Results for crystals of space group R3m: basal-plane lattice thermal conductivity at 300 K and minimum optical phonon frequency

The table lists basal-plane lattice thermal conductivity at 300 K and minimum optical phonon frequency for 10 crystals of space group R3m, calculated with r2SCAN in the unnamed code.

```
crystal      basal-plane lattice thermal conductivity at 300 K (W/(m K))  min. optical phonon at Γ (cm⁻¹)
B5SbAsP3                                                             206                               98
AlGa4P5                                                               66                               60
Al5SbAsP3                                                             42                               52
AlGa2In2P5                                                            38                               45
Al3In2As2P3                                                           30                               41
Ga5SbAsP3                                                             27                               43
Ga5SbAs3P                                                             27                               41
Ga7Sb2As4P                                                            24                               32
Zn2CdHgTe4                                                             2                               21
Cd4HgTe3Se2                                                            2                               18
```

As a rule, where the basal-plane lattice thermal conductivity at 300 K is higher, the minimum optical phonon frequency is higher too. Not every pair follows the rule. The basal-plane lattice thermal conductivity at 300 K of Al3In2As2P3 is higher than that of Ga5SbAsP3, 30 W/(m K) against 27 W/(m K), yet its minimum optical phonon frequency, 41 cm⁻¹, is lower than that of Ga5SbAsP3, 43 cm⁻¹. The series B5SbAsP3 98 cm⁻¹, Al5SbAsP3 52 cm⁻¹, Ga5SbAsP3 43 cm⁻¹ shows the minimum optical phonon frequency decreasing steadily down the group.